The data set covers 10 films with (10-10) faces. For each crystal it gives surface energy, band gap and electron affinity, calculated with LDA using Quantum ESPRESSO.

```
crystal           crystal structure    film  surface energy (J/m²)  band gap (eV)  electron affinity (eV)
NbSiC2(10-10)                P6_3mc   5.5 Å                    1.9           0.00                     5.2
GaInO3(10-10)              P6_3/mmc  11.4 Å                    1.2           1.16                     5.1
Al2GaInO6(10-10)              P-3m1  10.9 Å                    1.4           1.71                     4.5
InSb(10-10)                wurtzite  15.7 Å                    0.4           0.34                     4.3
AlP(10-10)                 wurtzite  10.0 Å                    1.0           1.70                     4.1
MgSn2Br6(10-10)               P-31m  12.2 Å                    0.2           1.97                     4.1
GaP(10-10)                 wurtzite   6.6 Å                    0.8           1.33                     4.1
ZnS(10-10)                 wurtzite   9.7 Å                    0.6           2.27                     3.8
ScAlN2(10-10)                  R-3m   3.5 Å                    2.5           1.63                     3.0
Cs2ZrF6(10-10)                P-3m1   5.4 Å                    0.3           6.62                     0.9
```

The band gaps mostly run against the electron affinities. A crystal with a larger electron affinity usually has a smaller band gap. Compare Al2GaInO6(10-10) with GaP(10-10). The electron affinity of Al2GaInO6(10-10), 4.5 eV, is larger than the 4.1 eV of GaP(10-10). The band gap of Al2GaInO6(10-10), 1.71 eV, is larger than the 1.33 eV of GaP(10-10). This goes against the tendency. MgSn2Br6(10-10) and ScAlN2(10-10) likewise break the pattern. The electron affinity is larger for MgSn2Br6(10-10) (4.1 eV) than for ScAlN2(10-10) (3.0 eV). The band gap of MgSn2Br6(10-10) (1.97 eV) is still larger than that of ScAlN2(10-10) (1.63 eV).